We calculate the density and volume per atom of 9 crystals that contain tantalum with PBE, running VASP, and collect the results in this table. The mean atomic mass does not come from the calculations. It follows directly from the formula.

```
crystal              mean atomic mass (u)  density (g/cm³)  volume per atom (Å³)
TaSi6 (P1)                           49.9              5.1                  16.4
ScTa (Pmma)                         113.0              9.1                  20.6
LiTaO2 (P4/nmm)                      55.0              9.2                   9.9
TaWSi4 (P4/mmm)                      79.5              9.3                  14.2
NaTa2 (P6_3/mmc)                    128.3             10.4                  20.4
TaF (P6/mmm)                        100.0             11.1                  14.9
ZrTa2C2 (P-3m1)                      95.4             11.5                  13.7
Ta2Cu (cubic Laves)                 141.8             12.8                  18.4
Ta4O (Im-3m)                        148.0             14.5                  16.9
```

In most cases, a crystal whose mean atomic mass is higher also has a larger volume per atom. Compare ZrTa2C2 with TaSi6: ZrTa2C2 has a higher mean atomic mass (95.4 u against 49.9 u), and still its volume per atom is smaller (13.7 Å³ against 16.4 Å³). Ta4O and ScTa give another counterexample. Compared with ScTa, Ta4O shows a higher mean atomic mass (148.0 u versus 113.0 u) together with a smaller volume per atom (16.9 Å³ versus 20.6 Å³). ScTa has the largest volume per atom in the table, at 20.6 Å³, and LiTaO2 has the smallest, at 9.9 Å³.